## Computed distance to the site's neighbours and change in volume per atom across copper-doped crystals

The table below lists the distance to the site's neighbours and change in volume per atom of 11 copper-doped crystals, calculated with PBEsol in VASP.

| crystal | crystal structure | defect | mean distance to neighbours (Å) | change in volume (%) |
|---|---|---|---|---|
| Li3Ag | P6_3/mmc | Cu-doped, cell of 24 atoms | 2.75 | -3.1 |
| Mg | fcc | Cu-doped, cell of 27 atoms | 3.06 | -2.9 |
| TaBe2 | cubic Laves | Cu-doped, cell of 24 atoms | 2.70 | -2.8 |
| ZnCdTe2 | P3m1 | Cu-doped, cell of 36 atoms | 2.54 | -2.1 |
| Au | fcc | Cu-doped, cell of 27 atoms | 2.84 | -1.0 |
| PtO | P4_2/mmc | Cu-doped, cell of 32 atoms | 2.02 | -1.0 |
| YIr2 | cubic Laves | Cu-doped, cell of 24 atoms | 2.62 | -0.6 |
| ZnCdO2 | P3m1 | Cu-doped, −0.75% biaxial strain in the (0001) plane, cell of 36 atoms | 1.99 | -0.2 |
| Mg3B2O6 | Pnnm | Cu-doped, cell of 44 atoms | 2.11 | 0.0 |
| Cr2NiO4 | spinel | Cu-doped, cell of 28 atoms | 1.97 | 0.3 |
| CaNi2Si | P6_3/mmc | Cu-doped, cell of 32 atoms | 2.40 | 0.4 |

As a general tendency, a larger change in volume per atom goes with a smaller distance to the site's neighbours in this table. One exception: Cu-doped CaNi2Si has the larger change in volume per atom (0.4 % against -0.2 % for Cu-doped ZnCdO2), yet its distance to the site's neighbours (2.40 Å) is larger than that of Cu-doped ZnCdO2 (1.99 Å). Averaged over the 4 crystals that contain oxygen, the distance to the site's neighbours is 2.02 Å, against 2.70 Å for the rest.